Calculated density and lattice parameter a for crystals of the Cu3Au type

The table below lists the density and lattice parameter a of 17 crystals of the Cu3Au type. All values were calculated with PBEsol in GPAW 26.7.0.

```
crystal,density (g/cm³),a (Å)
Ag3Au,12.88,4.06
Au3Pd,17.47,4.05
Ti3Nb,5.82,4.07
AlCo3,7.68,3.53
CoPd3,11.43,3.80
Rh3Ir,15.18,3.80
AgPt3,18.82,3.94
In3Sb,7.37,4.72
PtMo3,13.29,3.92
NbRu3,11.56,3.85
Ni3Si,8.07,3.48
Al3Cu,4.06,3.90
MnNi3,8.81,3.52
MnPt3,18.30,3.87
Cu3Pd,10.02,3.67
Fe3Ge,8.57,3.60
NiPt3,19.04,3.83
```

No clear connection between the density and the lattice parameter a can be seen in these data. Averaged over the 4 crystals that contain platinum, the density is 17.36 g/cm³, compared with 9.92 g/cm³ for the rest.